The table lists the volume per atom and density of 13 crystals of two elements, calculated with PBE in VASP.

```
crystal   structure  volume per atom (Å³)  density (g/cm³)
SiAs3         Im-3m                 19.16              5.5
In3Cl2        P-3m1                 32.49              4.2
AgSb2        P4/mmm                 27.18              7.2
Na2Sc        I4/mcm                 33.83              1.5
Si3Ge      P6_3/mmc                 17.37              3.7
CeC       rock salt                 17.60              7.2
PdSb3    Cu3Au type                 24.03              8.1
InP            I4mm                 22.86              5.3
Al2Si            P1                 18.79              2.4
Sm3H          Pm-3n                 28.40              6.6
YSc2         P6/mmm                 27.13              3.6
BiTe3    Cu3Au type                 29.34              8.4
Hg2Se3        Pm-3m                 29.94              7.1
```

The extremes of volume per atom are 33.83 Å³ for Na2Sc and 17.37 Å³ for Si3Ge. The data give no clear link between the volume per atom and the density. Dividing the mean atomic mass in u by the volume per atom in Å³ and multiplying by 1.6605 yields the density in g/cm³. For the 3 crystals that contain silicon, the mean volume per atom is 18.44 Å³, compared with 27.28 Å³ for the others. AgSb2 and YSc2 have nearly the same volume per atom (27.18 Å³ and 27.13 Å³) but clearly different densities (7.2 g/cm³ and 3.6 g/cm³).